Gap between filled and empty levels, outward shift of the neighbours and maximum shift of a host atom for a set of point defects in crystals that contain selenium

Below you will find 6 point defects in crystals that contain selenium with their gap between filled and empty levels, outward shift of the neighbours and maximum shift of a host atom, all of them computed with PBE+D3(BJ) in VASP 6.6.1.

```
crystal     crystal structure                                                                                 defect  gap between filled and empty levels (eV)  mean outward shift of neighbours (Å)  max. shift of a host atom (Å)
W4Se3S5                    Pm                                              W vacancy (site 2 of 4), cell of 23 atoms                                      0.00                                 -0.03                           0.49
Bi4Se3                   R-3m                                             Se vacancy (6-fold site), cell of 27 atoms                                      0.04                                 -0.11                           0.14
BiSb3Se6                  R3m                                      Bi-on-Sb antisite (site 3 of 3), cell of 30 atoms                                      0.14                                  0.06                           0.09
WMoSe4                  P-6m2  Se vacancy (next to 3 Mo), −1.2% biaxial strain in the (0001) plane, cell of 23 atoms                                      0.30                                 -0.05                           0.06
W4TeSe7                    Cm                                             Se vacancy (site 3 of 7), cell of 23 atoms                                      0.44                                 -0.08                           0.12
W2Mo2TeSe7               P3m1                                       W-on-Mo antisite (site 1 of 2), cell of 36 atoms                                      0.62                                  0.00                           0.00
```

The smallest gap between filled and empty levels belongs to the W vacancy in W4Se3S5, at 0.00 eV. The largest belongs to the W-on-Mo antisite in W2Mo2TeSe7, at 0.62 eV. There is a general tendency for the gap between filled and empty levels to fall as the maximum shift of a host atom rises, though not in every case. Compare the Se vacancy in W4TeSe7 and the Bi-on-Sb antisite in BiSb3Se6: the maximum shift of a host atom is larger for the Se vacancy in W4TeSe7 (0.12 Å, against 0.09 Å), but the gap between filled and empty levels is larger (0.44 eV, against 0.14 eV).